Computed surface energy, ionisation energy, minimum direct gap and electron affinity of films that contain lithium

Listed below are 8 films that contain lithium together with their surface energy, ionisation energy, minimum direct gap and electron affinity. These quantities were computed with PBE, and the calculations were run in GPAW.

| crystal | crystal structure | film | surface energy (J/m²) | ionisation energy (eV) | minimum direct gap (eV) | electron affinity (eV) |
|---|---|---|---|---|---|---|
| LiGaTe2(11-20) | R3m | 11.0 Å | 0.15 | 5.215 | 0.676 | 4.5 |
| LiInTe2(110) | I-42d | 4.6 Å | 0.19 | 5.574 | 1.762 | 3.9 |
| LiAg3Cl4(100) | C2/m | 19.1 Å | 0.22 | 6.020 | 1.595 | 4.4 |
| Li3Sb(110) | Fm-3m | 4.6 Å | 0.50 | 3.476 | 0.601 | 2.9 |
| Li2MgGe2Sn(11-20) | R3m | 4.5 Å | 0.51 | 3.900 | 0.439 | 3.5 |
| BaLiBi(10-10) | P-62m | 21.8 Å | 0.52 | 2.618 | 0.467 | 2.2 |
| CaLiAs(10-10) | P-62m | 18.6 Å | 0.91 | 2.957 | 0.874 | 2.1 |
| Li2NbSbO6(11-20) | R-3 | 7.8 Å | 1.21 | 6.950 | 1.901 | 5.0 |

The largest electron affinity in the table belongs to Li2NbSbO6(11-20), with 5.0 eV. The smallest electron affinity is that of CaLiAs(10-10), with 2.1 eV. A larger electron affinity is, for the most part, accompanied by a higher ionisation energy. One deviation concerns LiGaTe2(11-20) and LiInTe2(110). The electron affinity is larger for LiGaTe2(11-20), at 4.5 eV against 3.9 eV, but the ionisation energy of LiGaTe2(11-20), 5.215 eV, is lower than that of LiInTe2(110), 5.574 eV.